Calculated values of change in volume per atom, distance to the site's neighbours and substitution energy across point defects in crystals that contain gallium

Using PET-OMat-S+D3(BJ) as implemented in UPET 0.3.1, we computed the change in volume per atom, distance to the site's neighbours and substitution energy of 8 point defects in crystals that contain gallium. The table below summarizes these values.

| crystal | crystal structure | defect | change in volume (%) | mean distance to neighbours (Å) | substitution energy (eV) |
|---|---|---|---|---|---|
| Ga3InSe2S2 | P3m1 | Al-doped, cell of 32 atoms | -1.22 | 2.3515 | -0.860 |
| GaInSbP | Pm | Cd-doped, cell of 32 atoms | -0.59 | 2.6852 | 0.252 |
| GaIn3TeSe3 | P3m1 | I-doped, cell of 32 atoms | 2.26 | 2.8829 | 0.310 |
| GaAlP2 | P-4m2 | Si-doped, cell of 32 atoms | -0.86 | 2.2769 | 0.590 |
| Ga2TeSe | P-6m2 | As-doped, cell of 32 atoms | -1.65 | 2.4336 | 0.686 |
| GaIn3Se3S | P3m1 | Hg-doped, −1.6% biaxial strain in the (0001) plane, cell of 32 atoms | -0.32 | 2.6993 | 1.039 |
| Ga8Se5S3 | P3m1 | Si-doped, cell of 48 atoms | -0.49 | 2.3755 | 1.099 |
| Ga4TeSe2S | P3m1 | Bi-doped, cell of 32 atoms | -0.20 | 2.7495 | 1.225 |

Crystals with a larger distance to the site's neighbours tend to have a larger change in volume per atom as well. The trend does not hold for As-doped Ga2TeSe and Si-doped GaAlP2. Although the distance to the site's neighbours of As-doped Ga2TeSe, 2.4336 Å, is larger than that of Si-doped GaAlP2, 2.2769 Å, its change in volume per atom is smaller, at -1.65 % against -0.86 %. The values of the change in volume per atom span from -1.65 %, found for As-doped Ga2TeSe, to 2.26 %, found for I-doped GaIn3TeSe3. All defects considered are neutral, with energies given for atoms exchanged with the pure elements.